So what's in the table: 10 crystals that contain tin, with effective hole mass, effective electron mass and volume per atom for each, worked out using HSE06 in the unnamed plane-wave code. The calculations say nothing about whether each of these crystals can be made, and some of them exist only on paper.

| crystal | hole mass (mₑ) | electron mass (mₑ) | volume per atom (Å³) |
|---|---|---|---|
| ZrSnPb2O6 (Pmm2) | 0.895 | 0.35 | 14.1 |
| SrSnO3 (Pnma) | 1.801 | 0.34 | 13.2 |
| Si3Sn3N8 (Imm2) | 0.717 | 0.29 | 10.6 |
| Si2GeSn3N8 (Cm) | 0.681 | 0.28 | 10.9 |
| SnO2 (rutile) | 1.333 | 0.23 | 12.0 |
| SiGe2Sn3N8 (Cm) | 0.753 | 0.20 | 11.1 |
| Ge3Sn3N8 (Imm2) | 0.744 | 0.17 | 11.4 |
| Zn2Sn2SbP3 (C2) | 0.164 | 0.09 | 24.8 |
| ZnSnSbP (Cc) | 0.125 | 0.06 | 26.9 |
| Zn2Sn2Sb3P (C2) | 0.089 | 0.04 | 29.2 |

There's a general trend here: the larger the effective electron mass, the larger the effective hole mass, more or less. One exception is Si3Sn3N8 against SnO2: Si3Sn3N8 has the larger effective electron mass (0.29 mₑ versus 0.23 mₑ), but its effective hole mass is smaller, 0.717 mₑ versus 1.333 mₑ. Of the crystals listed, 3 contain oxygen. Their effective hole mass averages 1.343 mₑ, against 0.468 mₑ for the remaining ones. The largest effective hole mass in the table belongs to SrSnO3, at 1.801 mₑ, and the smallest to Zn2Sn2Sb3P, at 0.089 mₑ.